The table below lists band gaps for 6 crystals that contain scandium, calculated with PBE in FLEUR. All structures had first been relaxed using PBEsol. The mean atomic mass column comes from the formulas, not from the calculations.

| crystal | structure | band gap (eV) | mean atomic mass (u) |
|---|---|---|---|
| LuScTe2 | R-3m | 0.00 | 119 |
| ScTi2N | P6_3/mmc | 0.00 | 39 |
| ScAlInN3 | C2/m | 1.94 | 38 |
| ScNbO4 | I-4m2 | 2.13 | 34 |
| Sc2GaN3 | Immm | 0.87 | 34 |
| ScAlO3 | C2/m | 4.23 | 24 |

In most pairs of crystals, the one with the larger band gap has the lower mean atomic mass. The tendency does not hold for ScAlInN3 and Sc2GaN3. Although ScAlInN3 has the larger band gap, 1.94 eV compared with 0.87 eV, its mean atomic mass of 38 u is higher than the 34 u of Sc2GaN3.

As is usual for PBE, the calculated band gaps are likely to be smaller than measured ones.